The band gap, bulk modulus, mean nearest-neighbour distance and density of crystals that contain yttrium

For 6 crystals that contain yttrium we have calculated the band gap, bulk modulus, mean nearest-neighbour distance and density with PBE, using CP2K 2026.2, and the results are collected in the following table.

```
crystal,structure,band gap (eV),bulk modulus (GPa),mean nearest-neighbour distance (Å),density (g/cm³)
YAgS2,R-3m,2.051,63.9,2.770,5.02
YP,rock salt,0.000,86.6,2.837,4.36
YAlN2,P4/mmm,0.278,173.1,2.296,4.86
YInPd,half-Heusler,0.000,73.2,2.901,6.85
YH3,ReO3 type,2.358,40.5,2.100,2.06
Y2ScAlN4,I4/mmm,0.451,173.3,2.282,4.97
```

As a broad tendency, the crystals with the larger mean nearest-neighbour distance are those with the smaller band gap, but the tendency admits exceptions. YAgS2 is an exception: its mean nearest-neighbour distance is larger than that of YAlN2 (2.770 Å against 2.296 Å), yet its band gap is larger, 2.051 eV against 0.278 eV.